## Calculated values of minimum direct gap and effective electron mass for crystals that contain tellurium

Using CP2K with PBE, the minimum direct gap and effective electron mass were calculated for 9 crystals that contain tellurium, and the table below presents them side by side. It should be kept in mind that the geometries come from a prior relaxation with rev-vdW-DF2. The mean atomic mass requires no calculation of the crystal at all, since it follows from the formula.

```
crystal,mean atomic mass (u),minimum direct gap (eV),electron mass (mₑ)
WMoTe2Se2 (P-6m2),115.49,0.430,0.71
Mo4Te5Se3 (P3m1),104.89,0.818,0.59
TlAgTeO3 (Iba2),81.31,2.053,0.57
W2Mo2Te7Se (P3m1),127.65,0.776,0.56
WMoTe4 (P-3m1),131.70,0.943,0.53
W4Te5Se3 (P3m1),134.19,0.881,0.50
WMo3Te6S2 (Imm2),108.45,0.544,0.49
WTeSe (P6_3mc),130.14,1.307,0.46
GeBi2Te4 (R-3m),143.00,0.495,0.12
```

The table suggests that the mean atomic mass runs against the effective electron mass, so that a larger effective electron mass generally goes along with a lower mean atomic mass. A counterexample is provided by WMoTe2Se2, whose effective electron mass of 0.71 mₑ is larger than the 0.57 mₑ of TlAgTeO3, while its mean atomic mass (115.49 u) is nevertheless higher than the 81.31 u of TlAgTeO3. If we separate out the 5 crystals that contain molybdenum, their mean effective electron mass is 0.58 mₑ, while the others average 0.41 mₑ.

A calculation of this sort does not establish that a crystal can be made, and some of the crystals considered here exist only on paper.